**Formation energy and density for a set of crystals that contain tungsten**

Listed here are 10 crystals that contain tungsten with their formation energy and density, each obtained from a PBE+D3(BJ) calculation in GPAW.

```
crystal    structure  formation energy (eV/atom)  density (g/cm³)
WTeSe          P-3m1                     -0.2959              9.9
WMo3Se5S3         Pm                     -0.7807              7.1
HfWMo2Se8       Pmm2                     -0.7102              8.0
NbWTe2S2        P3m1                     -0.6134              7.7
TiWMo2Te8         Pm                     -0.2956              8.3
TaWS4           C2/m                     -1.0650              7.5
WMoSe4        Pmn2_1                     -0.5129              8.2
ReW3Se6S2         Pm                     -0.5329              9.3
TaWSe4         P-6m2                     -0.6752              9.2
ZrW3Se4S4       P3m1                     -0.8428              7.7
```

Where the formation energy is higher, the density is usually higher too. For TiWMo2Te8 and ReW3Se6S2, things go the other way: TiWMo2Te8 leads in formation energy with -0.2956 eV/atom against -0.5329 eV/atom, but its density is lower, at 8.3 g/cm³ compared with 9.3 g/cm³.